The 11 crystals that contain tantalum in the table below are compared by their Debye temperature and elastic constant C12, which were computed with SevenNet at the SevenNet-0 level.

| crystal | elastic Debye temperature (K) | C12 (GPa) |
|---|---|---|
| TaMoN2 (P-3m1) | 509.49 | 291.4 |
| TaNb3N4 (P-6m2) | 453.57 | 264.7 |
| Ta2Mo3 (I4/mmm) | 237.97 | 216.9 |
| TaMoC2 (P-3m1) | 476.10 | 205.2 |
| Hf2Ti2TaN5 (R3m) | 435.06 | 204.0 |
| Ta3RuO8 (R-3) | 398.55 | 194.0 |
| TiTaCo6 (P4/mmm) | 355.50 | 176.3 |
| Ta2WCN2 (P3m1) | 408.90 | 159.7 |
| TaNbN2 (P3m1) | 321.73 | 155.9 |
| TaSiC2 (P6_3mc) | 434.80 | 137.5 |
| Li2TaSbO6 (R3) | 558.64 | 52.2 |

Of all the crystals in the table, Li2TaSbO6 has the highest Debye temperature at 558.64 K, while Ta2Mo3 has the lowest Debye temperature at 237.97 K. There is no clear link between the elastic constant C12 and the Debye temperature in the data collected here.